The following table holds the formation energy and mean nearest-neighbour distance of 13 crystals of space group P6_3mc. The values come from calculations in UPET with PET-OMat-S. The calculations do not determine the mean atomic mass, which the formula gives.

| crystal | formation energy (eV/atom) | mean nearest-neighbour distance (Å) | mean atomic mass (u) |
|---|---|---|---|
| VSiC2 | 0.08 | 1.915 | 26 |
| KZnAs | −0.40 | 2.761 | 60 |
| KZnSb | −0.31 | 2.949 | 75 |
| MgTe | −0.88 | 2.819 | 76 |
| AlGa2N3 | −0.83 | 1.934 | 35 |
| AlGa2P3 | −0.49 | 2.383 | 43 |
| MgHgSe2 | −0.71 | 2.633 | 96 |
| MgSe | −1.25 | 2.596 | 52 |
| ZnSe | −0.71 | 2.485 | 72 |
| PbS | −0.50 | 2.866 | 120 |
| MgS | −1.42 | 2.465 | 28 |
| LaAuSn | −0.88 | 2.969 | 152 |
| La7Rh3 | −0.53 | 2.933 | 128 |

Of all entries, LaAuSn has the largest mean nearest-neighbour distance (2.969 Å) and VSiC2 the smallest mean nearest-neighbour distance (1.915 Å). The mean atomic mass and the mean nearest-neighbour distance tend to rise together: where the mean atomic mass is higher, the mean nearest-neighbour distance is mostly larger as well.

MgHgSe2 and KZnSb depart from this tendency. The mean atomic mass of MgHgSe2 is higher (96 u against 75 u), but its mean nearest-neighbour distance is smaller (2.633 Å against 2.949 Å). Replacing one element by the next one down its group gives the series MgS 2.465 Å, MgSe 2.596 Å, MgTe 2.819 Å. The mean nearest-neighbour distance increases at each step.